### Calculated gap between filled and empty levels, distance to the site's neighbours and change in volume per atom for carbon-doped crystals that contain oxygen

The table below lists 6 carbon-doped crystals that contain oxygen. For each crystal it gives the gap between filled and empty levels, distance to the site's neighbours and change in volume per atom. All values were calculated with HSE06 in the unnamed code.

```
crystal  crystal structure                     defect  gap between filled and empty levels (eV)  mean distance to neighbours (Å)  change in volume (%)
Bi2SeO2             I4/mmm  C-doped, cell of 25 atoms                                     1.297                             3.64                   6.5
SrTiO3              I4/mcm  C-doped, cell of 40 atoms                                     2.288                             2.07                   2.0
ZrSiO4            I4_1/amd  C-doped, cell of 36 atoms                                     2.717                             1.78                   1.3
SiO2              P4_12_12  C-doped, cell of 48 atoms                                     7.430                             1.38                  -6.9
PbTiO3                P4mm  C-doped, cell of 30 atoms                                     1.393                             2.01                   0.8
ZnAlNO              Pca2_1  C-doped, cell of 32 atoms                                     1.715                             1.97                   1.1
```

The gap between filled and empty levels and the distance to the site's neighbours tend to move in opposite directions. Where the gap between filled and empty levels is larger, the distance to the site's neighbours is usually smaller. A few crystals may not follow this. Not every crystal follows this trend. Compare C-doped SrTiO3 with C-doped PbTiO3. C-doped SrTiO3 has the larger gap between filled and empty levels of the two, 2.288 eV against 1.393 eV. Yet its distance to the site's neighbours is larger, 2.07 Å against 2.01 Å. The gap between filled and empty levels is largest for C-doped SiO2. Its value is 7.430 eV. The gap between filled and empty levels is smallest for C-doped Bi2SeO2. Its value is 1.297 eV.